The table below lists the ionisation energy, band gap and electron affinity of 12 films with (001) faces, which I calculated with PW91 in VASP. The crystal structures had been relaxed with PBE before these calculations.

| crystal | crystal structure | film | ionisation energy (eV) | band gap (eV) | electron affinity (eV) |
|---|---|---|---|---|---|
| LuScO3(001) | C2/m | 11.7 Å | 6.122 | 3.9 | 2.2 |
| TiO2(001) | rutile | 5.9 Å | 6.954 | 2.7 | 4.3 |
| Ba2HfO4(001) | I4/mmm | 20.4 Å | 3.746 | 2.7 | 1.0 |
| SiO2(001) | P4_12_12 | 8.9 Å | 8.216 | 3.5 | 4.7 |
| OsS2(001) | Pa-3 | 11.3 Å | 4.981 | 0.4 | 4.6 |
| SnS2(001) | Fd-3m | 13.2 Å | 6.045 | 0.8 | 5.2 |
| Na3HF2(001) | C2/m | 12.7 Å | 4.700 | 3.9 | 0.8 |
| GeO2(001) | P4_12_12 | 9.1 Å | 8.141 | 1.9 | 6.2 |
| HfO2(001) | I4_1/amd | 13.2 Å | 5.938 | 3.5 | 2.5 |
| MgHf2O5(001) | Cmcm | 10.5 Å | 5.496 | 3.5 | 2.0 |
| ZrO2(001) | I4_1/amd | 8.1 Å | 6.005 | 3.3 | 2.7 |
| Al2O3(001) | C2/m | 22.0 Å | 6.620 | 2.8 | 3.8 |

- GeO2(001) had the largest electron affinity in the table (6.2 eV), and Na3HF2(001) had the smallest electron affinity (0.8 eV).
- Crystals with a higher ionisation energy mostly had a larger electron affinity as well.
- LuScO3(001) and OsS2(001) did not fit this. The ionisation energy of LuScO3(001) was higher (6.122 eV against 4.981 eV), but its electron affinity was smaller, 2.2 eV against 4.6 eV.
- Similar ionisation energy did not mean similar electron affinity here: LuScO3(001) and SnS2(001) had 6.122 eV and 6.045 eV, but 2.2 eV and 5.2 eV.
- I split the table into the 3 crystals that contain hafnium and the remainder. The mean electron affinity was 1.8 eV for the first group and 3.8 eV for the second.